The table lists the band gap and lattice parameter b of 13 crystals of space group Cmm2 that contain sulfur. We calculate all values with PBEsol in VASP 6.6.1.

| crystal | band gap (eV) | b (Å) |
|---|---|---|
| Mg3Zn2BeCd2S8 | 2.33 | 7.80 |
| Mg3CdSe2S2 | 2.10 | 8.26 |
| Li2VSeS | 0.00 | 8.25 |
| MgZn3Se2S2 | 1.73 | 7.91 |
| Ti2VWS8 | 0.00 | 8.23 |
| Ti2TaVS8 | 0.00 | 8.27 |
| TaNbW2S8 | 0.00 | 8.34 |
| Mg3Be3Cd2S8 | 2.79 | 7.57 |
| Mg3ZnSe2S2 | 2.29 | 8.11 |
| NbAu3Te2S2 | 0.00 | 8.72 |
| Zn3CdTe2S2 | 0.67 | 8.31 |
| Mg3HgSe2S2 | 1.47 | 8.27 |
| Cu8Te3SeS4 | 0.00 | 11.81 |

The band gap and the lattice parameter b mostly move in opposite directions: a larger band gap usually comes with a smaller lattice parameter b. The trend breaks for Zn3CdTe2S2 and Li2VSeS. Although the band gap of Zn3CdTe2S2 is larger (0.67 eV, compared with 0.00 eV for Li2VSeS), the lattice parameter b of Zn3CdTe2S2 is larger (8.31 Å, compared with 8.25 Å). We find a further exception in Mg3HgSe2S2 and Ti2VWS8. Although Mg3HgSe2S2 has the larger band gap (1.47 eV for Mg3HgSe2S2, 0.00 eV for Ti2VWS8), its lattice parameter b of 8.27 Å is larger than the 8.23 Å of Ti2VWS8. We see a steady fall of the band gap along Mg3ZnSe2S2 2.29 eV, Mg3CdSe2S2 2.10 eV, Mg3HgSe2S2 1.47 eV, where each step swaps one element for the next heavier member of its group. Taking the 6 crystals that contain magnesium as one group, we obtain a mean band gap of 2.12 eV. The other crystals give 0.10 eV.